Calculated formation energies are tabulated for 10 crystals that contain gallium. Calculations were done with PBEsol in Quantum ESPRESSO 7.5. Mean atomic masses are taken from the formulas, not from the calculations.

```
crystal      structure  mean atomic mass (u)  formation energy (eV/atom)
Ga3B2As5           R3m                    61                      −0.008
Ga4InSb5         I-4m2                   100                      −0.102
Ga4InSb3P2         R3m                    82                      −0.155
AlGa5Sb3As3         R3                    80                      −0.176
Al4GaSb2As3        R3m                    65                      −0.250
AlGa3In6P10         C2                    62                      −0.284
Al3Ga2As4P         R3m                    55                      −0.410
Y2AlGaN4          P3m1                    41                      −1.150
V2GaInO8            P2                    35                      −2.096
ScGaO3              Cm                    33                      −2.698
```

A higher mean atomic mass mostly goes with a higher formation energy here. Compare AlGa5Sb3As3 (mean atomic mass 80 u, formation energy −0.176 eV/atom) with Ga3B2As5 (mean atomic mass 61 u, formation energy −0.008 eV/atom). AlGa5Sb3As3 has the higher mean atomic mass, yet the lower formation energy.

The mean formation energy is −0.171 eV/atom for the 4 crystals that contain antimony and −1.108 eV/atom for all others. At −0.008 eV/atom, the formation energy of Ga3B2As5 is the highest in the table. The lowest is that of ScGaO3, at −2.698 eV/atom.

Calculations like these leave open whether all of the crystals can be made. Some of them are only known on paper.